The following table gives degree of spin polarisation near the Fermi level and formation energy for each of 12 crystals of space group P2/m, as calculated at the PBEsol level in GPAW 26.7.0.

\begin{tabular}{lrr}
\hline
crystal & degree of spin polarisation (\%) & formation energy (eV/atom) \\
\hline
CoAg & 72 & 0.4337 \\
Co2CuAg & 69 & 0.3306 \\
Co5Cu & 68 & 0.0794 \\
Co4PdPt2Rh & 59 & 0.0356 \\
FeCo3 & 53 & 0.0338 \\
Fe7Co & 28 & 0.0040 \\
MnFeNi3Pd3 & 43 & -0.0718 \\
CrMoSi2S2 & 19 & -0.1357 \\
MnWB8 & 19 & -0.2145 \\
MnMoB8 & 21 & -0.2431 \\
MnFeB8 & 9 & -0.2676 \\
Li2TiNiS4 & 23 & -1.0926 \\
\hline
\end{tabular}

- When the crystals are compared pairwise, the one with the higher formation energy mostly has the higher degree of spin polarisation near the Fermi level too.
- Not every pair follows the rule. For CrMoSi2S2 the formation energy is -0.1357 eV/atom and for Li2TiNiS4 it is -1.0926 eV/atom, yet the degree of spin polarisation near the Fermi level of CrMoSi2S2 (19 %) is lower than that of Li2TiNiS4 (23 %).
- If the table is split into the 6 crystals that contain cobalt and the remainder, the mean formation energy is 0.1528 eV/atom in the first group and -0.3376 eV/atom in the second.
- The highest formation energy in the table belongs to CoAg, at 0.4337 eV/atom, and the lowest to Li2TiNiS4, at -1.0926 eV/atom.